The table below lists 14 point defects in crystals that contain oxygen with their change in volume per atom, density of states near the Fermi level and distance to the site's neighbours, all calculated with HSE06 in the unnamed code.

```
crystal	crystal structure	defect	change in volume (%)	DOS within 0.4 eV of the Fermi level (states/eV per atom)	mean distance to neighbours (Å)
Sr2RuO4	I4/mmm	Sb-doped, cell of 35 atoms	2.073	0.15	1.95
SrCuO2	P4/mmm	12.5% Sb	2.901	0.13	2.04
Ba2IrO4	I4/mmm	Fe-doped, cell of 35 atoms	0.540	0.12	2.04
RuO2	rutile	25% Zr	6.917	0.24	2.07
Sr2Cu3O5	Cmmm	S-doped, cell of 40 atoms	2.026	0.17	2.11
Nb4O5	P4_2/nmc	10% N	-0.414	0.24	2.12
BaRuO3	R-3m	Bi-doped, cell of 30 atoms	5.588	0.33	2.16
IrO2	P4_2/mnm	As-doped, cell of 24 atoms	5.690	0.32	2.19
Zr4O	R-3	C-doped, cell of 30 atoms	0.826	0.43	2.26
Sr6TaO8	Fm-3m	Ca-doped, cell of 30 atoms	-1.336	0.19	2.47
La3GaO	Pm-3m	N-doped, cell of 35 atoms	0.500	0.47	2.49
CdO	rock salt	As-doped, cell of 32 atoms	4.570	0.22	2.57
La2CuO4	I4/mmm	Se-doped, cell of 35 atoms	4.404	0.24	2.73
Sc6In2O	Fm-3m	Pb-doped, cell of 36 atoms	0.173	0.86	3.19
```

The highest density of states near the Fermi level in the table belongs to Pb-doped Sc6In2O (0.86 states/eV per atom). The lowest density of states near the Fermi level belongs to Fe-doped Ba2IrO4 (0.12 states/eV per atom). There is a general tendency for the distance to the site's neighbours to be larger in crystals whose density of states near the Fermi level is higher. An exception appears with Bi-doped BaRuO3 and As-doped CdO. The distance to the site's neighbours of Bi-doped BaRuO3 is smaller (2.16 Å, against 2.57 Å for As-doped CdO), even though Bi-doped BaRuO3 has the higher density of states near the Fermi level (0.33 states/eV per atom, against 0.22 states/eV per atom). We see the same kind of departure when comparing C-doped Zr4O with Se-doped La2CuO4. Here C-doped Zr4O has the higher density of states near the Fermi level, 0.43 states/eV per atom as opposed to 0.24 states/eV per atom, and yet its distance to the site's neighbours (2.26 Å) is smaller than that of Se-doped La2CuO4 (2.73 Å). For the 4 crystals that contain strontium, the mean density of states near the Fermi level comes to 0.16 states/eV per atom. The remaining crystals average 0.35 states/eV per atom.